For 8 films that contain phosphorus, the surface energy and band gap were computed at the PBEsol level in VASP 6.6.1 and are listed here.

```
crystal          crystal structure   film  surface energy (J/m²)  band gap (eV)
MnP(100)                      Pnma  5.1 Å                  2.832          0.000
Ta2AsP(11-20)                P-6m2  5.0 Å                  2.290          0.000
Al5As4P(11-20)                 R3m  8.0 Å                  0.821          1.084
Ga2InP3(11-20)                P3m1  7.9 Å                  0.727          1.200
SiP2(001)                     Pa-3  5.7 Å                  0.646          0.000
Al5SbAs3P(010)                  Cm  4.1 Å                  0.646          1.800
Ga2In3P5(100)                I-4m2  4.0 Å                  0.598          1.336
AlIn4As3P2(100)              I-4m2  4.2 Å                  0.538          1.585
```

At the top of the range for surface energy was MnP(100) with 2.832 J/m². At the bottom was AlIn4As3P2(100) with 0.538 J/m². There was a general trend in the table for the band gap to be smaller when the surface energy was higher.

An exception to this was found in Al5As4P(11-20) compared with SiP2(001): 0.821 J/m² against 0.646 J/m² for the surface energy, which is higher for Al5As4P(11-20), but 1.084 eV against 0.000 eV for the band gap, which is larger for Al5As4P(11-20). For the 3 crystals that contain indium, the mean surface energy came to 0.621 J/m², compared with 1.447 J/m² for the others.